Each row is one of 12 films that contain silicon. The columns hold mean nearest-neighbour distance and surface energy. The values come from PBE calculations run in GPAW 26.7.0.

| crystal | crystal structure | film | mean nearest-neighbour distance (Å) | surface energy (J/m²) |
|---|---|---|---|---|
| ScVSi2(100) | Pmn2_1 | 5.4 Å | 2.49 | 1.6 |
| TiWSi2(010) | P-6m2 | 8.9 Å | 2.54 | 2.1 |
| NbSi2BiO8(100) | I-4m2 | 3.4 Å | 1.73 | 0.6 |
| LaMn2Si2(101) | I4/mmm | 3.8 Å | 2.50 | 1.7 |
| MgSiAs2(110) | I-42d | 10.5 Å | 2.41 | 0.6 |
| K2Si2Pb2O7(10-10) | P-3 | 14.9 Å | 1.91 | 0.4 |
| ZrSiC2(10-10) | P6_3mc | 5.9 Å | 1.95 | 1.4 |
| NiSi2(111) | fluorite | 6.3 Å | 2.33 | 1.0 |
| TiTaSi2(010) | Cmmm | 11.4 Å | 2.59 | 1.3 |
| Si2Ge3C3(11-20) | P3m1 | 6.6 Å | 1.92 | 0.8 |
| SiGeO4(110) | C222_1 | 15.2 Å | 1.66 | 0.9 |
| MoSiGe(010) | P2_1/m | 5.1 Å | 2.52 | 1.9 |

The mean nearest-neighbour distances mostly follow the surface energies. A crystal with a higher surface energy usually has a larger mean nearest-neighbour distance. Compare LaMn2Si2(101) with TiTaSi2(010). The surface energy of LaMn2Si2(101), 1.7 J/m², is higher than the 1.3 J/m² of TiTaSi2(010). The mean nearest-neighbour distance of LaMn2Si2(101), 2.50 Å, is smaller than the 2.59 Å of TiTaSi2(010). This goes against the tendency. The mean nearest-neighbour distance ranges from 1.66 Å for SiGeO4(110) to 2.59 Å for TiTaSi2(010).